The following data cover 14 crystals that contain hafnium. Their minimum direct gaps were calculated with r2SCAN+rVV10, using VASP. All crystal structures were relaxed beforehand with PBEsol. The mean atomic mass is not a calculated result but follows from the formula.

```
crystal    structure  minimum direct gap (eV)  mean atomic mass (u)
HfTi3O8           P2                    3.163                    38
HfTi3O8         C2/m                    2.312                    38
Mg2HfO4         Imma                    4.848                    42
HfTiO4            C2                    3.306                    48
HfSiN2O           Cc                    3.986                    50
ZrHf2TiO8       Amm2                    3.267                    52
BaHfGe2O7       Imma                    2.789                    52
HfGeO4         P-4m2                    1.656                    53
ZrHfO4         P-4m2                    4.926                    56
CaLa2HfO6     P2_1/c                    5.108                    59
Hf2SiN4         Imma                    1.789                    63
HfO2          P2_1/c                    4.626                    70
Hf3Sn3N8        R-3m                    0.636                    72
HfSnPb2O6     P4/mmm                    2.951                    81
```

There is no evident connection here between minimum direct gap and mean atomic mass. The largest minimum direct gap in the table belongs to CaLa2HfO6, at 5.108 eV, and the smallest to Hf3Sn3N8, at 0.636 eV. Of the crystals listed, 3 contain nitrogen. Their mean minimum direct gap is 2.137 eV, compared with 3.541 eV for the others.

The calculations do not indicate whether all the crystals can be prepared, and some have so far existed only on paper.